The table lists the mean nearest-neighbour distance and surface energy of 13 films with (100) faces, all calculated with MACE-MPA-0 in MACE.

| crystal | crystal structure | film | mean nearest-neighbour distance (Å) | surface energy (J/m²) |
|---|---|---|---|---|
| TiO2(100) | P4_2/mnm | 9.3 Å | 1.857 | 0.6 |
| LiGaO2(100) | Pna2_1 | 13.5 Å | 1.858 | 1.2 |
| Ga3In2As3N2(100) | Imm2 | 5.8 Å | 2.254 | 0.5 |
| Co2Si(100) | Pnma | 7.2 Å | 2.311 | 2.3 |
| LaZnPO(100) | P4/nmm | 12.0 Å | 2.364 | 0.9 |
| Al3As2P(100) | I-4m2 | 6.0 Å | 2.391 | 0.7 |
| CoCu(100) | P4/nmm | 3.6 Å | 2.396 | 1.8 |
| Co6Pd(100) | C2/m | 8.4 Å | 2.427 | 2.2 |
| YNi2Ge2(100) | I4/mmm | 6.1 Å | 2.453 | 1.4 |
| ZnCd2SeS2(100) | I-4m2 | 6.1 Å | 2.462 | 0.3 |
| MnWAs(100) | P4/nmm | 7.5 Å | 2.476 | 1.3 |
| NbAs(100) | I4_1md | 5.2 Å | 2.589 | 2.1 |
| AlIn2Sb3(100) | I-4m2 | 9.1 Å | 2.764 | 0.4 |

No crystal in the table had a mean nearest-neighbour distance above that of AlIn2Sb3(100), which was 2.764 Å, or below that of TiO2(100), which was 1.857 Å. No clear relation between the surface energy and the mean nearest-neighbour distance was seen in this table.